For 18 films that contain gallium, the work function and density of states near the Fermi level were calculated with PBEsol in SIESTA 5.4.2. The results follow. Prior to the calculations, each structure was relaxed using PBE.

| crystal | crystal structure | film | work function (eV) | DOS within 0.2 eV of the Fermi level (states/eV per atom) |
|---|---|---|---|---|
| CaGa2C2(110) | P2/m | 10.2 Å | 3.203 | 0.2 |
| Sc4GaIn(11-20) | P-6m2 | 9.9 Å | 3.275 | 1.2 |
| LiHfGa(11-20) | P-6m2 | 8.8 Å | 3.710 | 1.1 |
| HfGa2Co3(110) | – | 12 Å, Hf at the surface | 3.807 | 0.6 |
| Lu2Ga3Tl3(111) | – | 10 Å, Tl at the surface | 3.880 | 0.5 |
| GaBi(100) | P4/nmm | 9.3 Å | 3.932 | 0.4 |
| Al3Ga(100) | P2_1/m | 19.9 Å | 4.113 | 0.4 |
| TiGa2Co3(110) | – | 12 Å, Ti at the surface | 4.233 | 0.8 |
| GaAg2Sn(11-20) | P-6m2 | 4.8 Å | 4.291 | 0.4 |
| Ta2Al3Ga3(100) | – | 8 Å, Ga at the surface | 4.316 | 0.6 |
| GaSb(100) | I-4m2 | 11.1 Å | 4.338 | 0.3 |
| MnGaFePt(110) | F-43m | 4.2 Å | 4.344 | 1.3 |
| MnGa(110) | P4/mmm | 7.7 Å | 4.464 | 0.9 |
| MnGaGe(100) | P4/nmm | 5.9 Å | 4.517 | 0.7 |
| Ga3Ni2(0001) | P-3m1 | 4.9 Å | 4.599 | 0.6 |
| GaW4S8(001) | F-43m | 14.7 Å | 4.641 | 0.5 |
| GaCo(110) | – | 12 Å, Ga at the surface | 4.757 | 0.6 |
| AlGa2Co3(110) | – | 12 Å, Al at the surface | 4.759 | 0.6 |

The work function and the density of states near the Fermi level show no evident connection here. AlGa2Co3(110) shows the largest work function of the set, 4.759 eV, and CaGa2C2(110) the smallest, 3.203 eV. GaAg2Sn(11-20) and MnGaFePt(110) have nearly the same work function, 4.291 eV and 4.344 eV, but clearly different densities of states near the Fermi level, 0.4 states/eV per atom and 1.3 states/eV per atom.